Here you will find 9 crystals that contain zirconium, each with its density of states near the Fermi level and volume per atom as calculated in VASP at the r2SCAN+D3(BJ) level.

```
crystal             DOS within 0.2 eV of the Fermi level (states/eV per atom)  volume per atom (Å³)
ZrReTe2S2 (P-6m2)                                                        0.90                22.888
ZrTeSe2 (Pm)                                                             0.12                25.873
ZrTaSe4 (P2/m)                                                           0.37                23.546
ZrPt2Te3Se3 (Cm)                                                         0.17                25.214
ZrTaSnSe6 (P3m1)                                                         0.29                24.541
ZrSe2 (fluorite)                                                         0.37                23.430
ZrSnSe4 (P2/m)                                                           0.16                26.069
ZrHfTeSe3 (P3m1)                                                         0.13                26.638
ZrHf2Te2Se4 (P3m1)                                                       0.17                26.901
```

In general, where the density of states near the Fermi level is higher, the volume per atom is smaller, with some exceptions. ZrHf2Te2Se4 and ZrTeSe2 go against this: ZrHf2Te2Se4 has a density of states near the Fermi level of 0.17 states/eV per atom and ZrTeSe2 one of 0.12 states/eV per atom, but the volume per atom is 26.901 Å³ for ZrHf2Te2Se4 and 25.873 Å³ for ZrTeSe2, so that of ZrHf2Te2Se4 is larger. The volume per atom ranges from 22.888 Å³ for ZrReTe2S2 up to 26.901 Å³ for ZrHf2Te2Se4.